Using GPAW with HSE06@PBE, we calculated the band gaps for 12 crystals that contain platinum. The table shows what came out. The geometries were not relaxed in this step, but earlier with PBE. The column with the mean atomic mass needs no calculation, since the formula fixes it.

| crystal | band gap (eV) | mean atomic mass (u) |
|---|---|---|
| Zr3PtS8 (R-3m) | 1.221 | 60.44 |
| TlPt2S3 (P-3m1) | 1.695 | 115.12 |
| CsPt2Se3 (R-3m) | 1.712 | 126.66 |
| PtS2 (Fd-3m) | 2.055 | 86.40 |
| Rb2PtBr6 (Fm-3m) | 2.287 | 93.94 |
| Rb2PtS2 (Immm) | 2.289 | 86.03 |
| CsKPtBr3Cl3 (R3m) | 2.751 | 79.24 |
| Na2PtO2 (Immm) | 3.115 | 54.61 |
| K2PtCl4 (P4/mmm) | 3.341 | 59.30 |
| CaPtB2O6 (R-3) | 3.888 | 35.28 |
| ZnCdPt2F12 (P-1) | 4.070 | 49.75 |
| BaPtF6 (R-3) | 4.764 | 55.80 |

BaPtF6 has the largest band gap here, 4.764 eV, while Zr3PtS8 has the smallest band gap, 1.221 eV. Crystals with a higher mean atomic mass mostly have a smaller band gap.

Not every pair fits. Rb2PtBr6 has a mean atomic mass of 93.94 u and Zr3PtS8 one of 60.44 u, so the mean atomic mass of Rb2PtBr6 is higher, but the band gap of Rb2PtBr6 is larger: 2.287 eV, compared with 1.221 eV for Zr3PtS8. The 4 crystals that contain sulfur have a mean band gap of 1.815 eV, the others one of 3.241 eV.